Computed outward shift of the neighbours, defect formation energy and maximum shift of a host atom for tungsten vacancies

The values in the table below are the outward shift of the neighbours, defect formation energy and maximum shift of a host atom of 12 tungsten vacancies, calculated with PBE using GPAW.

\begin{tabular}{lrrrrr}
\hline
crystal & crystal structure & defect & mean outward shift of neighbours (Å) & defect formation energy (eV) & max. shift of a host atom (Å) \\
\hline
W3MoSi8 & P2/m & W vacancy (site 2 of 2), cell of 23 atoms & -0.060 & 3.024 & 0.08 \\
WB2 & P6\_3/mmc & W vacancy, cell of 47 atoms & -0.049 & 1.071 & 0.10 \\
WSiGe & I4mm & W vacancy, −1\% biaxial strain in the (001) plane, cell of 26 atoms & -0.030 & 2.040 & 0.10 \\
W3Si4Ge2 & Fmm2 & W vacancy (next to 2 Ge and 8 Si), cell of 26 atoms & -0.025 & 2.723 & 0.12 \\
WGe2 & I4/mmm & W vacancy, cell of 26 atoms & -0.019 & 1.221 & 0.03 \\
NbW2Mo2 & I4mm & W vacancy (14-fold site), cell of 24 atoms & -0.019 & 3.429 & 0.06 \\
AlWBi & I4mm & W vacancy, cell of 26 atoms & 0.014 & -0.401 & 0.14 \\
W2MoS6 & – & W vacancy (site 1 of 2), sheet, cell of 26 atoms & 0.018 & 6.757 & 0.08 \\
WSeS & – & W vacancy, sheet, cell of 35 atoms & 0.033 & 5.716 & 0.12 \\
Hf3WC4 & R-3m & W vacancy, cell of 31 atoms & 0.073 & 4.404 & 0.09 \\
WC & WC type & W vacancy, −3\% biaxial strain in the (0001) plane, cell of 35 atoms & 0.076 & 5.939 & 0.09 \\
W2Mo3C5 & P-6m2 & W vacancy, cell of 39 atoms & 0.086 & 5.768 & 0.11 \\
\hline
\end{tabular}

The defect formation energy follows the outward shift of the neighbours fairly well, in the sense that crystals whose outward shift of the neighbours is larger mostly have a higher defect formation energy too. An example that does not follow the pattern is the W vacancy in AlWBi, whose outward shift of the neighbours of 0.014 Å exceeds the -0.060 Å of the W vacancy in W3MoSi8, while the defect formation energy of the W vacancy in AlWBi (-0.401 eV) is lower than that of the W vacancy in W3MoSi8 (3.024 eV). The mean outward shift of the neighbours is 0.078 Å for the 3 crystals that contain carbon and -0.015 Å for all the others. The largest outward shift of the neighbours belongs to the W vacancy in W2Mo3C5 and the smallest outward shift of the neighbours belongs to the W vacancy in W3MoSi8, with values of 0.086 Å and -0.060 Å. The defect energies are for neutral defects, with atoms exchanged with the pure elements.